Computed substitution energy, maximum gap near the Fermi level and change in volume per atom of gallium-doped crystals

For 8 gallium-doped crystals, substitution energy, maximum gap near the Fermi level and change in volume per atom were calculated with PBEsol in GPAW and are tabulated below.

```
crystal,crystal structure,defect,substitution energy (eV),max. gap near the Fermi level (eV),change in volume (%)
Si3Sn2C5,R3m,"Ga-doped, cell of 30 atoms",1.7,1.041,1.173
AlF3,R-3c,"Ga-doped, cell of 32 atoms",3.8,6.673,0.676
Si2Ge,P3m1,"Ga-doped, cell of 24 atoms",0.4,0.275,0.610
VAlC2,R3m,"Ga-doped, cell of 28 atoms",1.0,0.801,0.460
Si4GeC5,I-4,"Ga-doped, cell of 40 atoms",1.3,1.393,0.353
AlCuTe2,I-42d,"Ga-doped, cell of 32 atoms",0.2,0.894,-0.002
ZnCd3Se4,P3m1,"Ga-doped, cell of 32 atoms",0.7,0.421,-0.139
Cs2SiSe4,C2/m,"Ga-doped, cell of 28 atoms",0.9,1.571,-0.696
```

Where the maximum gap near the Fermi level is larger, the substitution energy is usually higher too. Counter to this, the substitution energy of Ga-doped AlCuTe2 (0.2 eV) is lower than that of Ga-doped ZnCd3Se4 (0.7 eV), although Ga-doped AlCuTe2 has the larger maximum gap near the Fermi level (0.894 eV against 0.421 eV). Only neutral defects are considered, with atoms exchanged with the pure elements.